This table brings together 10 crystals of space group F-43m and their density and electronic permittivity. The numbers come from PBE calculations run in Quantum ESPRESSO 7.5.

```
crystal    density (g/cm³)  electronic relative permittivity
ZrSiO4                2.14                              2.31
TiGeO4                2.21                              2.66
RbClO4                2.56                              2.05
CsClO4                2.90                              2.09
RbNaTiF6              2.92                              2.09
RbKHfCl6              3.09                              2.73
HfSiO4                3.22                              2.22
CsRbHfCl6             3.42                              2.72
CsRbGeF6              3.68                              1.98
CsKGaAgF6             4.47                              2.46
```

Looking down the density column, the largest value belongs to CsKGaAgF6 (4.47 g/cm³) and the smallest to ZrSiO4 (2.14 g/cm³). Knowing the density of a crystal here tells you little about its electronic permittivity.